This table covers 9 hafnium-doped crystals. For each of them it gives the change in volume per atom, distance to the site's neighbours and gap between filled and empty levels. The values come from PBE calculations run in Quantum ESPRESSO.

```
crystal,crystal structure,defect,change in volume (%),mean distance to neighbours (Å),gap between filled and empty levels (eV)
KLaTi2O6,Amm2,"Hf-doped, cell of 30 atoms",2.752,2.0780,2.40
ZrO2,P4_2/nmc,"Hf-doped, cell of 24 atoms",-0.231,2.0717,4.10
Li2NbBiO6,R3,"Hf-doped, cell of 40 atoms",0.698,2.1109,0.00
ScAlGa2O6,R3,"Hf-doped, cell of 40 atoms",2.155,2.1043,0.00
ZrTi3O8,C222,"Hf-doped, cell of 36 atoms",1.881,2.0753,2.48
SrSnO3,cubic perovskite,"Hf-doped, cell of 40 atoms",0.360,2.0654,1.75
SrZrO3,Imma,"Hf-doped, cell of 30 atoms",-0.222,2.0991,3.65
NaScAg2As2,P-62m,"Hf-doped, cell of 36 atoms",0.030,3.2172,0.00
Y3ScO6,R3,"Hf-doped, cell of 30 atoms",-0.899,2.1469,0.00
```

No clear tendency links the change in volume per atom to the distance to the site's neighbours here. The largest change in volume per atom in the table belongs to Hf-doped KLaTi2O6, with 2.752 %. The smallest belongs to Hf-doped Y3ScO6, with −0.899 %.